**Electron affinity, band gap and ionisation energy computed for single layers**

Calculations with LDA in GPAW 26.7.0 gave the electron affinity, band gap and ionisation energy of the 9 single layers listed here. The geometries used here came from an earlier relaxation with rev-vdW-DF2.

| crystal | electron affinity (eV) | band gap (eV) | ionisation energy (eV) |
|---|---|---|---|
| TlF | 2.5 | 3.49 | 5.992 |
| CdPbBr4 | 3.9 | 2.98 | 6.834 |
| Sn2PbO3 | 2.6 | 2.57 | 5.184 |
| AlTlBr4 | 4.0 | 2.53 | 6.545 |
| BiIO | 5.1 | 1.42 | 6.498 |
| Sn2SbS2I3 | 4.4 | 1.08 | 5.452 |
| PbBi2Te4 | 4.7 | 0.93 | 5.612 |
| BAs | 4.3 | 0.78 | 5.051 |
| CrSiTe3 | 4.8 | 0.38 | 5.191 |

The largest band gap was calculated for TlF, at 3.49 eV, and the smallest band gap for CrSiTe3, at 0.38 eV. The crystals with the larger band gap generally had the smaller electron affinity. The tendency did not hold for BiIO and BAs. With a larger band gap (1.42 eV against 0.78 eV), BiIO nevertheless had the larger electron affinity of the two (5.1 eV against 4.3 eV). The band gap was almost equal for Sn2PbO3 (2.57 eV) and AlTlBr4 (2.53 eV), whereas the electron affinity was distinctly different (2.6 eV and 4.0 eV).